What follows are calculated band gaps for 14 crystals that contain zinc. I did the calculations in SIESTA at the BLYP level. I should mention that the geometries were relaxed beforehand with PBEsol. The mean atomic mass is not something I calculated. It follows directly from the formula.

| crystal | band gap (eV) | mean atomic mass (u) |
|---|---|---|
| LiZn13 (Fm-3c) | 0.0 | 61 |
| NaZn13 (Fm-3c) | 0.0 | 62 |
| ZnCu5 (P-3m1) | 0.0 | 64 |
| V2ZnAl5 (Cmmm) | 0.0 | 38 |
| MgZn13 (Fm-3c) | 0.0 | 62 |
| ZnCoTe2 (P-4m2) | 0.2 | 95 |
| Zn3CdO4 (P3m1) | 0.3 | 47 |
| MgZnIn4O8 (F-43m) | 1.7 | 48 |
| Zn3SeS2 (P3m1) | 1.8 | 57 |
| Zn5Cd3S8 (Cm) | 1.8 | 58 |
| ZnS (P6_3mc) | 2.5 | 49 |
| MgZnGa4O8 (F-43m) | 3.0 | 35 |
| Mg5ZnO6 (Cmmm) | 3.1 | 24 |
| MgSc4ZnO8 (F-43m) | 3.7 | 28 |

Among the 5 crystals that contain oxygen, the mean band gap is 2.4 eV, compared with 0.7 eV for the remaining ones. As far as I can see, mean atomic mass tends to drop as band gap rises in this set. Compare Zn5Cd3S8 with V2ZnAl5. The band gap of Zn5Cd3S8 is 1.8 eV, that of V2ZnAl5 0.0 eV, but the mean atomic mass of Zn5Cd3S8, 58 u, is higher than that of V2ZnAl5, 38 u.